## Calculated substitution energy and change in volume per atom of point defects in crystals that contain sulfur

This table summarizes calculated values of substitution energy and change in volume per atom for 12 point defects in crystals that contain sulfur. Each value comes from MACE-MPA-0, as implemented in MACE 0.3.16.

| crystal | crystal structure | defect | substitution energy (eV) | change in volume (%) |
|---|---|---|---|---|
| Hf2SN2 | P6_3/mmc | C-doped, cell of 30 atoms | 2.9 | -0.04 |
| RbYSO | Pmm2 | P-doped, cell of 32 atoms | 2.6 | 0.46 |
| Sn2SeS3 | Imm2 | N-doped, cell of 24 atoms | 2.5 | -2.00 |
| Zn5HgSeS5 | P3m1 | Te-doped, cell of 48 atoms | 1.0 | 1.73 |
| CdHgTeS | P2 | P-doped, cell of 24 atoms | 1.0 | -3.28 |
| ZnCdSeS | P3m1 | I-doped, −1% biaxial strain in the (0001) plane, cell of 36 atoms | 0.9 | 1.33 |
| Ni2SeS | P-6m2 | B-doped, cell of 36 atoms | 0.8 | -1.72 |
| Hg2TeS | R3m | Sb-doped, cell of 28 atoms | 0.5 | 1.73 |
| Cd3TeSeS | P3m1 | Br-doped, cell of 36 atoms | 0.0 | 2.02 |
| SnS2 | Fd-3m | Si-doped, cell of 24 atoms | -0.2 | -3.09 |
| Zn2CdSeS2 | Imm2 | Cl-doped, cell of 30 atoms | -0.2 | -0.40 |
| ZnS | wurtzite | Al-doped, cell of 36 atoms | -0.6 | -0.55 |

The substitution energy does not follow the change in volume per atom in any recognizable way across these crystals. The substitution energy ranges from -0.6 eV for Al-doped ZnS to 2.9 eV for C-doped Hf2SN2. Each defect is treated as neutral, and its energy is defined relative to the pure elements, with which atoms are exchanged.